Mean nearest-neighbour distance, formation energy and density of crystals of four elements

The table below lists the mean nearest-neighbour distance, formation energy and density of 12 crystals of four elements, as calculated with PBE in GPAW. The column of mean atomic mass is obtained from the formula of each crystal rather than from the calculations.

| crystal | structure | mean nearest-neighbour distance (Å) | mean atomic mass (u) | formation energy (eV/atom) | density (g/cm³) |
|---|---|---|---|---|---|
| ZrSiGeO6 | P2 | 1.7166 | 32 | -2.4834 | 2.8 |
| CaAl2GaAs | P3m1 | 2.6554 | 48 | -0.3825 | 3.5 |
| ZrTiGe2S8 | Immm | 2.3938 | 45 | -0.6601 | 3.6 |
| Sr2LaNbO6 | P4/mmm | 2.2661 | 50 | -2.6796 | 5.1 |
| BiSbTe2S | C2/m | 2.8833 | 124 | -0.1765 | 6.1 |
| SnBiSbSe4 | I-4m2 | 2.9026 | 109 | -0.2601 | 6.2 |
| YPbPSe | P4/mmm | 2.9561 | 102 | -1.0007 | 6.5 |
| Y2TaSbO8 | P2 | 2.0041 | 51 | -2.8155 | 6.6 |
| Al5CuWMo | P4/mmm | 2.6791 | 60 | -0.1963 | 6.7 |
| ZrNb3Mo2N6 | P3m1 | 2.2106 | 54 | -0.8432 | 8.3 |
| InCuAuSn | P3m1 | 2.7124 | 124 | -0.1348 | 9.7 |
| TaW2Mo3C6 | P3m1 | 2.1983 | 76 | -0.2091 | 11.8 |

The table shows a broad tendency for the mean nearest-neighbour distance to follow the mean atomic mass: where the mean atomic mass is higher, the mean nearest-neighbour distance is usually larger too. TaW2Mo3C6 departs from this trend. Its mean atomic mass is higher than that of CaAl2GaAs (76 u against 48 u), yet its mean nearest-neighbour distance is smaller (2.1983 Å against 2.6554 Å). Within this set, the largest mean nearest-neighbour distance belongs to YPbPSe (2.9561 Å), while the smallest mean nearest-neighbour distance is found for ZrSiGeO6 (1.7166 Å).

These calculations leave open whether each crystal can be prepared. Some of the structures considered are known only on paper.